The change in volume per atom, density of states near the Fermi level and distance to the site's neighbours in the following table are calculated values. They were obtained with r2SCAN in the unnamed code for 8 tin-doped crystals that contain platinum.

| crystal | crystal structure | defect | change in volume (%) | DOS within 0.4 eV of the Fermi level (states/eV per atom) | mean distance to neighbours (Å) |
|---|---|---|---|---|---|
| Al2Pt | antifluorite | Sn-doped, cell of 48 atoms | 1.591 | 0.35 | 2.775 |
| Zn3Al2Pt3 | Pm | Sn-doped, cell of 32 atoms | 2.125 | 0.28 | 2.848 |
| TiPt3 | Cu3Au type | Sn-doped, cell of 32 atoms | 1.222 | 0.89 | 2.832 |
| Pt2Si | I4/mmm | Sn-doped, cell of 24 atoms | 2.521 | 0.35 | 2.767 |
| In2Pt | antifluorite | Sn-doped, cell of 24 atoms | 3.224 | 0.35 | 2.981 |
| AgPt3 | Cu3Au type | Sn-doped, cell of 32 atoms | 0.488 | 0.80 | 2.811 |
| Ba2SrPt3Sb3 | R32 | Sn-doped, cell of 36 atoms | 0.003 | 0.52 | 2.605 |
| InPt7 | Fm-3m | Sn-doped, cell of 32 atoms | 0.155 | 0.98 | 2.814 |

The highest density of states near the Fermi level in the table belongs to Sn-doped InPt7 and the lowest density of states near the Fermi level to Sn-doped Zn3Al2Pt3. If you compare the density of states near the Fermi level and the change in volume per atom column, you will see that a higher density of states near the Fermi level mostly goes with a smaller change in volume per atom. Not every pair fits. Take Sn-doped TiPt3 (density of states near the Fermi level 0.89 states/eV per atom, change in volume per atom 1.222 %) and Sn-doped Ba2SrPt3Sb3 (density of states near the Fermi level 0.52 states/eV per atom, change in volume per atom 0.003 %): Sn-doped TiPt3 has the higher density of states near the Fermi level, yet its change in volume per atom is larger.